## Log entry, crystals of four elements: effective electron mass and minimum direct gap

Below are calculated effective electron mass and minimum direct gap for 7 crystals of four elements. The method throughout is WC, and the code is PySCF. We did not relax the structures again here. They come from an earlier relaxation with PBE.

```
crystal	structure	electron mass (mₑ)	minimum direct gap (eV)
TiSnPb2O6	Pm	0.570	1.75
ScAlCu2O4	P-3m1	0.566	2.23
AlGaCu2O4	P-3m1	0.502	1.94
AlInCu2O4	P-3m1	0.500	1.23
Tl2Cd2I3Cl3	P-4m2	0.384	1.41
TiSnPb2O6	Fm-3m	0.285	2.40
K2CdSiSe4	I-4	0.268	1.92
```

We see no clear connection between the effective electron mass and the minimum direct gap in these crystals.